# Table of Poisson's ratio, elastic constant C11 and minimum optical phonon frequency for crystals that contain phosphorus

Listed below are the Poisson's ratio, elastic constant C11 and minimum optical phonon frequency of 9 crystals that contain phosphorus. All values were obtained from rVV10 calculations in the unnamed code.

| crystal | structure | Poisson's ratio | C11 (GPa) | min. optical phonon at Γ (cm⁻¹) |
|---|---|---|---|---|
| B6PN5 | R32 | 0.245 | 702.78 | −221.7 |
| InBPN | P-6m2 | 0.330 | 294.33 | −143.2 |
| GaBP2 | P-6m2 | 0.293 | 228.56 | −201.6 |
| TiInP2 | P4/mmm | 0.274 | 183.80 | −91.8 |
| YInP2 | P4/mmm | 0.282 | 131.98 | 38.3 |
| Bi5PTe3Se3 | P3m1 | 0.262 | 78.97 | 17.5 |
| PTeI | P3m1 | 0.259 | 73.26 | 70.0 |
| GaAsP2Se6 | R3 | 0.369 | 49.32 | 33.5 |
| GaAsP2Te6 | R3 | 0.308 | 48.67 | 41.3 |

Crystals with a higher elastic constant C11 tend to have a lower minimum optical phonon frequency, although not without exception. An exception is InBPN: its elastic constant C11 is higher than that of GaBP2 (294.33 GPa against 228.56 GPa), yet its minimum optical phonon frequency is higher (−143.2 cm⁻¹ against −201.6 cm⁻¹).

In this table, a negative frequency represents an imaginary frequency, which shows that the structure is not stable in this configuration.